Films with (010) faces: surface energy, work function and maximum atomic spin moment

This table holds 9 films with (010) faces. For each one it gives the surface energy, work function and maximum atomic spin moment, as calculated with PBEsol in SIESTA.

```
crystal	crystal structure	film	surface energy (J/m²)	work function (eV)	max. spin moment of an atom (μB)
Zr4CrN5(010)	Immm	9.0 Å	1.511	2.421	3.1
ZrVSe4(010)	Pc	12.6 Å	1.005	5.129	1.6
FeB4(010)	Pnnm	13.2 Å	3.983	5.764	0.5
Sr3Fe2O5(010)	Immm	7.6 Å	1.069	2.033	3.3
Zr2Ti2CrN5(010)	Immm	8.7 Å	1.490	2.766	3.1
CoPt2Rh(010)	C2/m	4.0 Å	2.703	4.730	2.2
Fe2Co2NiPt(010)	Amm2	5.5 Å	2.943	4.670	3.0
MgFeF4(010)	Cmmm	13.7 Å	0.663	4.652	3.7
MnW(010)	Cmmm	10.7 Å	3.397	4.498	1.8
```

The table shows a trend. When the maximum atomic spin moment is larger, the work function is mostly smaller. Among the departures from this tendency is MgFeF4(010). Its maximum atomic spin moment of 3.7 μB exceeds the 3.1 μB of Zr4CrN5(010), whereas its work function (4.652 eV) is larger than the 2.421 eV found for Zr4CrN5(010).

Fe2Co2NiPt(010) and MnW(010) also break the trend. The maximum atomic spin moment of Fe2Co2NiPt(010) is larger, at 3.0 μB against 1.8 μB. But the work function of Fe2Co2NiPt(010) is larger, at 4.670 eV against 4.498 eV. The maximum atomic spin moment is largest for MgFeF4(010) (3.7 μB) and smallest for FeB4(010) (0.5 μB).